Below you'll find the minimum direct gaps of 6 crystals of space group P6_3/mmc. Everything was calculated in GPAW at the LDA level. Before any of this, the crystal structures were relaxed using PBE. Just to be clear, the mean atomic mass comes from the formula, not from the calculations.

```
crystal  minimum direct gap (eV)  mean atomic mass (u)
Si                         1.111                  28.1
BiF3                       4.953                  66.5
CaS                        2.813                  36.1
LiO                        1.919                  11.5
LuYO3                      3.026                  62.4
ScGaO3                     2.670                  32.5
```

In most cases, a crystal with a higher mean atomic mass also has a larger minimum direct gap. It doesn't hold for Si compared with LiO. Its mean atomic mass is higher (28.1 u against 11.5 u), yet its minimum direct gap, at 1.111 eV, is smaller than that of LiO, at 1.919 eV. The range of minimum direct gap runs from 1.111 eV for Si up to 4.953 eV for BiF3.